## Crystals that contain tin: effective hole mass and density

The table lists effective hole mass and density for 10 crystals that contain tin. All values were calculated with PBEsol in GPAW.

| crystal | hole mass (mₑ) | density (g/cm³) |
|---|---|---|
| PtSn3Se8 (R-3m) | 0.83 | 6.4 |
| BaSnPCl (R3m) | 0.85 | 4.4 |
| SnO2 (Pccn) | 0.96 | 4.7 |
| HfAl2SnO6 (R3) | 1.25 | 7.0 |
| Si6GeSnO16 (C2/m) | 1.29 | 4.9 |
| Nb2SnPb3O9 (P-3m1) | 1.45 | 7.9 |
| MgZnSn2O6 (R3) | 2.01 | 6.2 |
| Si3SnO8 (P3m1) | 2.15 | 2.3 |
| MgCdSn2O6 (R3) | 2.17 | 6.5 |
| ZrHfSiSnO8 (Pmmm) | 2.27 | 6.6 |

For density, Nb2SnPb3O9 leads with 7.9 g/cm³. Si3SnO8 comes last with 2.3 g/cm³. There is no clear pattern between the effective hole mass and the density in this data.